# Values of maximum zone-centre phonon frequency without LO shift and mean nearest-neighbour distance in crystals that contain strontium

The table lists the maximum zone-centre phonon frequency without LO shift and mean nearest-neighbour distance of 10 crystals that contain strontium, calculated with PET-MAD-S 1.6 in UPET.

```
crystal     structure  max. phonon at Γ, no LO shift (cm⁻¹)  mean nearest-neighbour distance (Å)
SrGeF6          Fm-3m                                   656                                 1.88
SrW6O18        P6/mmm                                   928                                 1.93
Sr4VAlO8         C2/m                                   715                                 2.07
SrTiO3           P4mm                                   535                                 2.08
SrMgF4         P4/mmm                                   428                                 2.27
SrZrN2           R-3m                                   601                                 2.37
SrCaF4         P4/mmm                                   371                                 2.41
SrAl4PbTe8       P422                                   362                                 2.76
SrHfCl2         P-3m1                                   190                                 2.82
SrHfSb6            Cm                                   193                                 2.94
```

The mean nearest-neighbour distance ranges from 1.88 Å for SrGeF6 to 2.94 Å for SrHfSb6. In most pairs of crystals, the one whose maximum zone-centre phonon frequency without LO shift is higher has the smaller mean nearest-neighbour distance. Take SrW6O18 and SrGeF6. The maximum zone-centre phonon frequency without LO shift of SrW6O18 is higher, 928 cm⁻¹ against 656 cm⁻¹, but its mean nearest-neighbour distance, 1.93 Å, is larger than that of SrGeF6, 1.88 Å.